The table below lists the maximum shift of a host atom, density of states near the Fermi level and outward shift of the neighbours of 9 germanium vacancies, calculated with PBE in the unnamed plane-wave code.

```
crystal,crystal structure,defect,max. shift of a host atom (Å),DOS within 0.4 eV of the Fermi level (states/eV per atom),mean outward shift of neighbours (Å)
Ta3Ge,Pm-3n,"Ge vacancy, cell of 31 atoms",0.0,1.0,0.02
Fe3Ge,Cu3Au type,"Ge vacancy, cell of 31 atoms",0.1,0.7,-0.05
La4InGe4Sn,P4/m,"Ge vacancy, cell of 29 atoms",0.1,0.5,-0.02
W2MoSi4Ge2,Imm2,"Ge vacancy, cell of 26 atoms",0.2,0.4,-0.02
Pt8Si5Ge3,Pm,"Ge vacancy (next to 2 Ge and 6 Pt), cell of 31 atoms",0.2,0.3,-0.03
GeSn2C,R3m,"Ge vacancy, cell of 27 atoms",0.4,0.2,-0.36
Ti2SiGe,C2/m,"Ge vacancy, +2.4% biaxial strain in the (001) plane, cell of 35 atoms",0.5,0.7,-0.08
Ge3Pb,P-4m2,"Ge vacancy (next to 2 Ge and 2 Pb), cell of 31 atoms",0.6,0.3,-0.39
GeSn,Pmma,"Ge vacancy, cell of 31 atoms",0.7,0.3,-0.46
```

Where outward shift of the neighbours is larger, maximum shift of a host atom is usually smaller. One exception: the Ge vacancy in W2MoSi4Ge2 has the larger outward shift of the neighbours (-0.02 Å against -0.05 Å for the Ge vacancy in Fe3Ge), yet its maximum shift of a host atom (0.2 Å) is larger than that of the Ge vacancy in Fe3Ge (0.1 Å).